### On the lattice parameter a and band gap of crystals of space group F-43m that contain hydrogen

The following table contains the lattice parameter a and band gap of 8 crystals of space group F-43m that contain hydrogen. These values were obtained by calculation with PBE, run in Quantum ESPRESSO.

| crystal | a (Å) | band gap (eV) |
|---|---|---|
| CsRbKScH6 | 9.2838 | 2.9 |
| MgZnFeH6 | 6.3286 | 2.0 |
| CaMgFeH6 | 6.7194 | 1.6 |
| SrMgFeH6 | 6.9851 | 1.5 |
| CaLiTiH6 | 7.4624 | 0.0 |
| SrLiTiH6 | 7.6701 | 0.0 |
| LiTiPbH6 | 7.4731 | 0.0 |
| BaLiTiH6 | 7.9126 | 0.0 |

The band gap and the lattice parameter a did not appear to be related in any clear way for these crystals. A mean band gap of 0.0 eV was found for the 4 crystals that contain titanium, against 2.0 eV for the rest.